Data for crystals that contain titanium: calculated Debye temperature and density

The table below lists the Debye temperature and density of 6 crystals that contain titanium. All values were calculated with PBE+U in SIESTA 5.4.2.

```
crystal            structure  elastic Debye temperature (K)  density (g/cm³)
PbTiO3      cubic perovskite                            495              8.0
TiSiO4                 F-43m                            444              1.8
SrTiO3      cubic perovskite                            679              4.9
MgTiO3      cubic perovskite                            742              3.5
BaSrZrTiO6             F-43m                            581              5.5
Sr2HfTiO6              Fm-3m                            567              6.2
```

The Debye temperature ranges from 444 K for TiSiO4 to 742 K for MgTiO3. In this table the Debye temperature and the density show no clear relation to each other.